# Films with (001) faces that contain oxygen: calculated band gap, electron affinity and ionisation energy

This table collects LDA results for the band gap, electron affinity and ionisation energy of 7 films with (001) faces that contain oxygen. I performed the calculations with GPAW 26.7.0. The geometries come from an earlier relaxation with PBEsol, not from the method used for the properties.

```
crystal       crystal structure                    film  band gap (eV)  electron affinity (eV)  ionisation energy (eV)
Zr3S2O4(001)                  –   8 Å, S at the surface          1.370                     5.5                     6.9
TiGe2O6(001)                 C2                   5.8 Å          2.478                     5.0                     7.5
SiGeO4(001)                P2_1                   7.0 Å          3.074                     5.0                     8.1
ZrO2(001)                     –  8 Å, Zr at the surface          2.963                     2.5                     5.5
GeO2(001)                rutile                   5.8 Å          2.255                     6.2                     8.4
SnO2(001)              P4_2/mnm                   8.0 Å          0.502                     6.3                     6.8
TaAlO4(001)                C2/m                  12.3 Å          3.604                     3.6                     7.2
```

I observe a tendency for the electron affinity to decrease as the band gap increases, with some exceptions. Compare SiGeO4(001) and ZrO2(001). The band gap of SiGeO4(001) is larger (3.074 eV against 2.963 eV), but its electron affinity is larger (5.0 eV against 2.5 eV), contrary to the tendency. I find the largest electron affinity for SnO2(001) and the smallest for ZrO2(001), at 6.3 eV and 2.5 eV respectively.